19 crystals that contain copper. Columns: density of states near the Fermi level and Fermi velocity. Values calculated with LDA (VWN), run in FLEUR. Relaxation was done separately, with PBEsol. Mean atomic mass is not a calculated result. It follows from the formula.

| crystal | mean atomic mass (u) | DOS within 0.2 eV of the Fermi level (states/eV per atom) | mean Fermi velocity (×10⁵ m/s) |
|---|---|---|---|
| AlNiCu (I4mm) | 49.74 | 0.439 | 6.645 |
| ZrCu (CsCl type) | 77.39 | 1.341 | 3.098 |
| NiCu2Pt (C2/m) | 95.22 | 0.605 | 4.604 |
| TiCuAgW (P4mm) | 100.78 | 0.994 | 2.655 |
| NbCu (CsCl type) | 78.23 | 0.676 | 4.206 |
| ZnCu (CsCl type) | 64.46 | 0.244 | 13.581 |
| CuMo (P4/nmm) | 79.75 | 0.611 | 4.156 |
| ZnNiCu2 (P4/mmm) | 62.79 | 0.274 | 6.672 |
| NiCuRu (P3m1) | 74.44 | 1.138 | 3.093 |
| CuAgSn2 (P-3m1) | 102.21 | 0.347 | 10.570 |
| CuAgRu (P3m1) | 90.83 | 0.929 | 3.783 |
| LaMnCu2 (P4/mmm) | 80.23 | 0.742 | 4.019 |
| AlCu (P4/mmm) | 45.26 | 0.291 | 8.595 |
| CuAuSn2 (P-3m1) | 124.48 | 0.324 | 11.261 |
| NiCuSn2 (P-3m1) | 89.91 | 0.384 | 8.686 |
| TiTaCu2 (Pmmm) | 88.98 | 0.934 | 4.014 |
| Zn2NiCu (Pmmm) | 63.25 | 0.395 | 6.761 |
| CuW (P4/nmm) | 123.69 | 0.558 | 4.160 |
| Cu2AgAu (Pmm2) | 107.98 | 0.283 | 9.426 |

Where the density of states near the Fermi level is higher, the Fermi velocity is mostly lower. CuAgSn2 and ZnNiCu2 go against the trend. Density of states near the Fermi level: 0.347 states/eV per atom and 0.274 states/eV per atom. Fermi velocity: 10.570 ×10⁵ m/s and 6.672 ×10⁵ m/s, so the Fermi velocity of CuAgSn2 is higher. The 3 crystals that contain zinc average 0.304 states/eV per atom in density of states near the Fermi level. The others average 0.662 states/eV per atom. ZrCu has the highest density of states near the Fermi level in the table, 1.341 states/eV per atom. ZnCu has the lowest, 0.244 states/eV per atom.